Density of states near the Fermi level, Fermi velocity and lattice parameter a of crystals with the bcc structure

Calculations with WC, run in Quantum ESPRESSO, gave the density of states near the Fermi level, Fermi velocity and lattice parameter a of 12 crystals with the bcc structure, which are listed in the table.

| crystal | DOS within 0.2 eV of the Fermi level (states/eV per atom) | mean Fermi velocity (×10⁵ m/s) | a (Å) |
|---|---|---|---|
| In | 0.449 | 15.1 | 3.7289 |
| W | 0.456 | 8.1 | 3.1628 |
| Na | 0.462 | 10.7 | 4.1967 |
| Sn | 0.573 | 14.9 | 3.7397 |
| Rb | 0.896 | 7.4 | 5.6078 |
| Fe | 0.928 | 4.1 | 2.7944 |
| Cs | 1.285 | 5.4 | 6.0504 |
| Ta | 1.317 | 6.1 | 3.2877 |
| Co | 1.470 | 3.2 | 2.7715 |
| V | 1.710 | 4.1 | 2.9604 |
| Ni | 1.714 | 2.6 | 2.7580 |
| Ti | 2.171 | 3.1 | 3.2129 |

A higher density of states near the Fermi level tended to go with a lower Fermi velocity in this set. The tendency did not hold for Sn and W. Although the density of states near the Fermi level of Sn was higher (0.573 states/eV per atom, compared with 0.456 states/eV per atom), its Fermi velocity came out higher (14.9 ×10⁵ m/s, compared with 8.1 ×10⁵ m/s). Ta and Fe were a further exception: Ta had the higher density of states near the Fermi level of the two (1.317 states/eV per atom against 0.928 states/eV per atom), yet its Fermi velocity was higher than that of Fe (6.1 ×10⁵ m/s against 4.1 ×10⁵ m/s). For In and W, the density of states near the Fermi level was almost the same (0.449 states/eV per atom and 0.456 states/eV per atom), while the Fermi velocity was clearly different (15.1 ×10⁵ m/s and 8.1 ×10⁵ m/s). The highest density of states near the Fermi level in the table was found for Ti (2.171 states/eV per atom), the lowest density of states near the Fermi level for In (0.449 states/eV per atom).